Point defects in crystals that contain manganese: distance to the site's neighbours and change in volume per atom

Each row is one of 16 point defects in crystals that contain manganese, and the columns give its distance to the site's neighbours and change in volume per atom as calculated with PET-OMat-S using UPET 0.3.1.

```
crystal      crystal structure                      defect  mean distance to neighbours (Å)  change in volume (%)
MnPt3               Cu3Au type  Bi-doped, cell of 32 atoms                            2.882                   2.5
VMnAlC                   P-6m2                      25% Sn                            2.858                   3.3
MnPd                 CsCl type  Pt-doped, cell of 32 atoms                            2.783                   0.0
MnTe2                     Pa-3  Bi-doped, cell of 24 atoms                            2.772                   2.4
MnNiSb            half-Heusler  Cu-doped, cell of 24 atoms                            2.617                   1.3
MnFe2Ni5Pd4               Pmm2                      20% Co                            2.593                  -0.1
MnNi6Pd                 P4/mmm                    8.33% Zn                            2.542                   1.4
MnFe2Co2Ni7               Pmmm                    7.14% Cu                            2.535                   0.5
KMn2As2                 I4/mmm  Al-doped, cell of 25 atoms                            2.503                   0.4
MnFe6Co                 P4/mmm  Cu-doped, cell of 32 atoms                            2.486                  -0.1
Mn3Fe4                    R-3m                      25% Co                            2.441                   0.7
Mn3Si                    Fm-3m                    4.17% Co                            2.437                   0.0
CaMnF4                  I4/mcm  In-doped, cell of 24 atoms                            2.425                   2.3
Mn3Fe3Si2                  R3m                    8.33% Cr                            2.407                  -0.1
ZrMn2SnO6                   R3  Sb-doped, cell of 40 atoms                            2.054                  -0.2
Mn3O4                 I4_1/amd                    8.33% Zn                            2.022                  -1.2
```

- Compare the distance to the site's neighbours and change in volume per atom columns: a larger distance to the site's neighbours tends to go with a larger change in volume per atom.
- In-doped CaMnF4 and MnFe2Ni5Pd4 with 20% Co break the rule: MnFe2Ni5Pd4 with 20% Co has a larger distance to the site's neighbours (2.593 Å against 2.425 Å) and still a smaller change in volume per atom (-0.1 % against 2.3 %).
- In-doped CaMnF4 and Mn3Fe3Si2 with 8.33% Cr have nearly the same distance to the site's neighbours (2.425 Å and 2.407 Å), but their change in volume per atom differs clearly: 2.3 % against -0.1 %.